This section treats 8 crystals that contain indium. The table gives their Young's modulus, maximum zone-centre phonon frequency without LO shift, formation energy and elastic constant C33, each computed with PBEsol in VASP 6.6.1.

| crystal | structure | Young's modulus (GPa) | max. phonon at Γ, no LO shift (cm⁻¹) | formation energy (eV/atom) | C33 (GPa) |
|---|---|---|---|---|---|
| Al2InCuO4 | P-6m2 | 218 | 783.2 | -2.2031 | 492 |
| Sc2Ga3InN6 | P-3m1 | 271 | 654.8 | -0.7317 | 424 |
| ScInCu2O4 | R-3m | 114 | 730.5 | -1.8096 | 365 |
| YSc2InN4 | P4mm | 295 | 605.2 | -1.4273 | 284 |
| AlGa2InP4 | P-42m | 112 | 420.1 | -0.3788 | 123 |
| In5SbP4 | I-4m2 | 73 | 313.4 | -0.1472 | 83 |
| In3As2P | I-4m2 | 72 | 295.6 | -0.1913 | 83 |
| Li2InPTe | P4/mmm | 52 | 445.6 | -0.4828 | 60 |

As a rule, though not without exception, the crystals with the higher elastic constant C33 also show the higher maximum zone-centre phonon frequency without LO shift. In5SbP4 and Li2InPTe depart from the trend. With an elastic constant C33 of 83 GPa, In5SbP4 exceeds Li2InPTe (60 GPa), yet the maximum zone-centre phonon frequency without LO shift of In5SbP4, 313.4 cm⁻¹, is lower than that of Li2InPTe, 445.6 cm⁻¹.